Calculated formation energy and minimum direct gap for crystals of space group R-3m that contain germanium

For 13 crystals of space group R-3m that contain germanium I computed the formation energy and minimum direct gap with r2SCAN in VASP 6.6.1, and the results are collected in the table below. The mean atomic mass given in the table is derived from the formula alone.

| crystal | formation energy (eV/atom) | mean atomic mass (u) | minimum direct gap (eV) |
|---|---|---|---|
| Ge4TeS3 | -0.0818 | 64.29 | 0.15 |
| GeSnTe2 | -0.1279 | 111.63 | 0.28 |
| Ge5Te2Se3 | -0.0727 | 85.53 | 0.29 |
| Hf5GeN8 | -1.5478 | 76.94 | 1.26 |
| LaGe2BiO6 | -1.6676 | 58.91 | 1.35 |
| Si7Ge | 0.0059 | 33.65 | 1.44 |
| ZnGeN2 | 0.0647 | 41.51 | 1.54 |
| Ge5SnN8 | -0.0197 | 42.42 | 1.76 |
| MgGeO2 | -1.6981 | 32.23 | 1.86 |
| SiGe5N8 | -0.2662 | 35.95 | 2.69 |
| GeSnO4 | -1.5034 | 42.56 | 2.81 |
| Si5GeN8 | -0.9460 | 23.22 | 3.03 |
| TiGeO4 | -2.4736 | 30.75 | 4.54 |

The minimum direct gap is largest for TiGeO4, at 4.54 eV, and smallest for Ge4TeS3, at 0.15 eV. The mean atomic mass and the minimum direct gap broadly run against each other here: where the first is higher, the second is usually smaller.

One pair that goes against the trend is GeSnO4 and Si7Ge. The mean atomic mass is 42.56 u for GeSnO4 and 33.65 u for Si7Ge, while the minimum direct gap is 2.81 eV and 1.44 eV, so the minimum direct gap of GeSnO4 is larger despite its higher mean atomic mass. The mean minimum direct gap is 0.24 eV over the 3 crystals that contain tellurium and 2.23 eV over the others.